A table of bulk modulus, shear modulus, band gap and lattice parameter a for crystals with the cubic perovskite structure that contain oxygen

Below you will find 7 crystals with the cubic perovskite structure that contain oxygen. Their bulk modulus, shear modulus, band gap and lattice parameter a were calculated with PW91, and SIESTA 5.4.2 was the program used.

| crystal | bulk modulus (GPa) | shear modulus (GPa) | band gap (eV) | a (Å) |
|---|---|---|---|---|
| HfPbO3 | 166.61 | 86.1 | 2.4 | 4.16 |
| PbZrO3 | 157.54 | 77.9 | 2.3 | 4.18 |
| CaTiO3 | 185.52 | 111.4 | 1.8 | 3.88 |
| SrTiO3 | 172.76 | 114.4 | 1.8 | 3.93 |
| BaTiO3 | 166.15 | 112.0 | 1.7 | 4.02 |
| PbTiO3 | 179.38 | 94.6 | 1.6 | 3.96 |
| SnPbO3 | 138.45 | 77.4 | 0.4 | 4.15 |

One trend stands out: when the bulk modulus is higher, the lattice parameter a is in most cases smaller. Looking closely, HfPbO3 and BaTiO3 do not fit the pattern. The bulk modulus is 166.61 GPa for HfPbO3 and 166.15 GPa for BaTiO3, while the lattice parameter a is 4.16 Å for HfPbO3 and 4.02 Å for BaTiO3, so the lattice parameter a of HfPbO3 is larger. A quick scan shows that the bulk modulus ranges from 138.45 GPa for SnPbO3 up to 185.52 GPa for CaTiO3. On average, the bulk modulus is 175.95 GPa for the 4 crystals that contain titanium and 154.20 GPa for the remaining ones.

A general point about PW91: its band gaps are usually smaller than those found in measurements.